**Poisson's ratio and volume per atom of crystals of space group Cm**

Below are the Poisson's ratio and volume per atom of 13 crystals of space group Cm. They come from MACE-MPA-0+D3(BJ) calculations in MACE 0.3.16.

```
crystal       Poisson's ratio  volume per atom (Å³)
Ga4TeSe2S                0.25                  24.9
Y2Bi2Te3Se3              0.28                  30.7
AlGaIn8Sb10              0.33                  33.4
W2MoSeS5                 0.22                  18.1
TaNb3N4O4                0.37                  13.9
GePbN2O                  0.31                  16.3
ScGa2InO6                0.40                  11.9
Ga2In2Te2SeS             0.27                  29.0
YAl2InO6                 0.31                  12.5
Ga3In3TeSe5              0.26                  28.0
BiSb3Te3Se3              0.29                  29.4
Sn3Se2S4                 0.25                  23.3
Mo3Te2S4                 0.25                  19.5
```

No clear trend connects the volume per atom with the Poisson's ratio in this set.

Whether every crystal here can be made is not settled by these calculations. Some are hypothetical.